# Calculated electron affinity, net spin moment per atom, energy above the bulk and band gap of single layers that contain bromine

This table gives electron affinity, net spin moment per atom, energy above the bulk and band gap for 10 single layers that contain bromine. Calculations done in VASP at the rev-vdW-DF2 level.

| crystal | electron affinity (eV) | net moment per atom (μB) | energy above the bulk (J/m²) | band gap (eV) |
|---|---|---|---|---|
| NiSnBr6 | 5.40 | 0.25 | 0.21 | 1.1 |
| Cu2ReBr6 | 5.42 | 0.33 | 0.27 | 0.3 |
| CdNi2Br6 | 5.49 | 0.44 | 0.22 | 0.8 |
| CrGaS2Br2 | 5.64 | 0.50 | 0.23 | 0.4 |
| Ni2BrCl3 | 5.65 | 0.67 | 0.23 | 0.7 |
| CrBr3 | 4.85 | 0.75 | 0.23 | 1.5 |
| MnZnBr4 | 4.75 | 0.83 | 0.22 | 1.4 |
| CrFeBr6 | 6.37 | 1.00 | 0.23 | 0.2 |
| CrSBr | 5.50 | 1.00 | 0.24 | 0.5 |
| CrBrO | 4.91 | 1.00 | 0.24 | 0.5 |

Electron affinity runs from 4.75 eV for MnZnBr4 up to 6.37 eV for CrFeBr6. Where the electron affinity is larger, the band gap is mostly smaller. Compare Ni2BrCl3 and Cu2ReBr6. Ni2BrCl3 has the larger electron affinity, 5.65 eV against 5.42 eV. But its band gap is larger, 0.7 eV against 0.3 eV. CrBr3 and CrBrO barely differ in electron affinity (4.85 eV, 4.91 eV). In band gap they are well apart (1.5 eV, 0.5 eV).